The table below lists the change in volume per atom and distance to the site's neighbours of 9 chlorine-doped crystals, all calculated with r2SCAN in VASP 6.6.1.

| crystal | crystal structure | defect | change in volume (%) | mean distance to neighbours (Å) |
|---|---|---|---|---|
| Sn2Sb2Te5 | Cm | Cl-doped, cell of 36 atoms | 0.1 | 3.186 |
| Te5Se | C2 | Cl-doped, cell of 36 atoms | −1.4 | 2.822 |
| GaAgSe2 | I-42d | Cl-doped, cell of 32 atoms | 1.5 | 2.745 |
| ZrB2 | P6/mmm | Cl-doped, cell of 24 atoms | 7.2 | 2.618 |
| Hf2CN | P4/mmm | Cl-doped, cell of 32 atoms | 3.0 | 2.516 |
| MnO | R-3m | Cl-doped, cell of 28 atoms | 4.7 | 2.489 |
| Ti4CN3 | R-3m | Cl-doped, cell of 32 atoms | 3.3 | 2.376 |
| WB2 | P6_3/mmc | Cl-doped, cell of 48 atoms | 2.4 | 2.304 |
| GeO2 | rutile | Cl-doped, cell of 24 atoms | 8.6 | 2.275 |

A quick scan shows that the distance to the site's neighbours ranges from 2.275 Å for Cl-doped GeO2 up to 3.186 Å for Cl-doped Sn2Sb2Te5. As a general pattern, the change in volume per atom tends to be smaller where the distance to the site's neighbours is larger. Some crystals may not follow it. Exceptions do occur, such as Cl-doped ZrB2 compared with Cl-doped WB2. With 2.618 Å against 2.304 Å, Cl-doped ZrB2 has the larger distance to the site's neighbours, but its change in volume per atom (7.2 %) is larger than that of Cl-doped WB2 (2.4 %).